**Worked example: formation energy, density and mean nearest-neighbour distance of crystals of space group P-1**

We start from a table of 11 crystals of space group P-1. For each one it gives the formation energy, density and mean nearest-neighbour distance, as calculated with r2SCAN+D3(BJ) in VASP.

```
crystal        formation energy (eV/atom)  density (g/cm³)  mean nearest-neighbour distance (Å)
Hf3Se2S4                           -1.784              6.5                                 2.56
NiH12C12N2Cl4                      -0.248              1.9                                 1.28
ZrHfCl8                            -2.148              3.4                                 2.38
Sb6Te3Se4S2                        -0.194              5.8                                 2.75
PtH12C12N2Cl4                      -0.233              2.5                                 1.30
HfSnCl8                            -1.649              3.6                                 2.38
TeH2C6S2I2                          0.230              3.4                                 1.52
H3C4S2NO                           -0.209              1.8                                 1.30
PCl2                               -0.714              2.1                                 2.06
PdH12C12N2Cl4                      -0.243              2.1                                 1.30
Te2H3C4NO                          -0.004              3.5                                 1.37
```

Looking down the mean nearest-neighbour distance column, the largest value belongs to Sb6Te3Se4S2 (2.75 Å) and the smallest to NiH12C12N2Cl4 (1.28 Å). If we order the crystals by density, the mean nearest-neighbour distance mostly increases along the list as well. Not every pair follows this. Although Te2H3C4NO has a higher density than PCl2 (3.5 g/cm³ against 2.1 g/cm³), its mean nearest-neighbour distance is smaller (1.37 Å against 2.06 Å).